Table of minimum direct gap and effective electron mass for crystals that contain bismuth

Using GPAW and r2SCAN+D3(BJ), we calculated the minimum direct gap and effective electron mass for 10 crystals that contain bismuth, and the table shows the results. Unlike the other properties, the mean atomic mass needs no calculation beyond simple arithmetic, since it comes straight from the formula.

| crystal | structure | minimum direct gap (eV) | mean atomic mass (u) | electron mass (mₑ) |
|---|---|---|---|---|
| Hg3Bi2S2Cl8 | C2/m | 3.510 | 91.16 | 1.4 |
| Zn3Bi2S2Cl8 | C2/m | 3.179 | 64.12 | 0.8 |
| Cd3Bi2S2Cl8 | C2/m | 3.104 | 73.53 | 0.8 |
| Bi2BrClO2 | P4mm | 3.072 | 94.22 | 0.4 |
| AuBiCl4 | Cmmm | 1.275 | 91.29 | 0.5 |
| Bi3SbTe6 | Pm | 0.581 | 151.43 | 0.1 |
| Bi3SbTe4S2 | Cm | 0.549 | 132.32 | 0.1 |
| BiSbTe3 | P2/m | 0.470 | 142.71 | 0.1 |
| BiSbTe3 | C2/m | 0.426 | 142.71 | 0.1 |
| BiSb3Te5Se | R3m | 0.299 | 129.12 | 0.1 |

No crystal in the table exceeds the minimum direct gap of Hg3Bi2S2Cl8, at 3.510 eV, and none falls below that of BiSb3Te5Se, at 0.299 eV. Look down the table and a trend appears: crystals whose minimum direct gap is larger usually have an effective electron mass that is larger. Not every crystal fits. Bi2BrClO2 has a minimum direct gap of 3.072 eV and AuBiCl4 one of 1.275 eV, so the minimum direct gap of Bi2BrClO2 is larger. Yet the effective electron mass of Bi2BrClO2 is smaller: 0.4 mₑ against 0.5 mₑ.